The entries in the table are the defect formation energy and density of states near the Fermi level of 15 point defects in crystals that contain tungsten, computed with PBEsol in VASP.

| crystal | crystal structure | defect | defect formation energy (eV) | DOS within 0.4 eV of the Fermi level (states/eV per atom) |
|---|---|---|---|---|
| HfNbW2O8 | P2/m | O vacancy (next to 2 Nb and 1 W), cell of 23 atoms | 5.904 | 0.363 |
| NbWSi3Ge | Amm2 | Ge-on-W antisite, cell of 36 atoms | 3.846 | 0.330 |
| WMo2C3 | P-6m2 | N interstitial, cell of 25 atoms | 3.813 | 0.187 |
| IrRu2WO8 | Cmmm | O vacancy (next to 1 Ir and 2 Ru), cell of 23 atoms | 3.588 | 0.565 |
| Re3WB8 | Imm2 | B vacancy (site 4 of 4), cell of 23 atoms | 3.289 | 0.325 |
| WMo5 | P4/mmm | Mo vacancy (site 2 of 3), cell of 23 atoms | 3.248 | 0.688 |
| TaWMoSi6 | Cm | W-on-Si antisite (next to 2 Mo, 5 Si and 3 Ta), cell of 27 atoms | 3.120 | 0.250 |
| WSi2 | I4/mmm | N interstitial, −1.2% biaxial strain in the (001) plane, cell of 28 atoms | 2.855 | 0.152 |
| Nb2W2AsP3 | Fmm2 | W-on-Nb antisite, cell of 24 atoms | 1.397 | 0.412 |
| WN | wurtzite | N vacancy, cell of 35 atoms | 1.229 | 0.649 |
| W3Mo2N5 | P-6m2 | O interstitial, cell of 41 atoms | 0.704 | 0.443 |
| WSiGe | Cmcm | Ge-on-Si antisite, cell of 36 atoms | 0.615 | 0.202 |
| Ru6WMo | P-6m2 | W-on-Ru antisite (site 1 of 2), cell of 24 atoms | 0.438 | 0.909 |
| NbW4 | I4/mmm | Nb-on-W antisite (next to 4 Nb and 4 W), cell of 25 atoms | 0.205 | 0.429 |
| TaNbW2C4 | P3m1 | Nb-on-Ta antisite, cell of 32 atoms | 0.040 | 0.354 |

Of the crystals listed, the W-on-Ru antisite in Ru6WMo has the highest density of states near the Fermi level, 0.909 states/eV per atom, and the N interstitial in WSi2 the lowest, 0.152 states/eV per atom. The defect formation energy does not follow the density of states near the Fermi level in any recognisable way here. The mean density of states near the Fermi level is 0.234 states/eV per atom for the 4 crystals that contain silicon and 0.484 states/eV per atom for all other crystals in the table.

All defects are taken to be neutral. Their energies are given for atoms exchanged with the pure elements.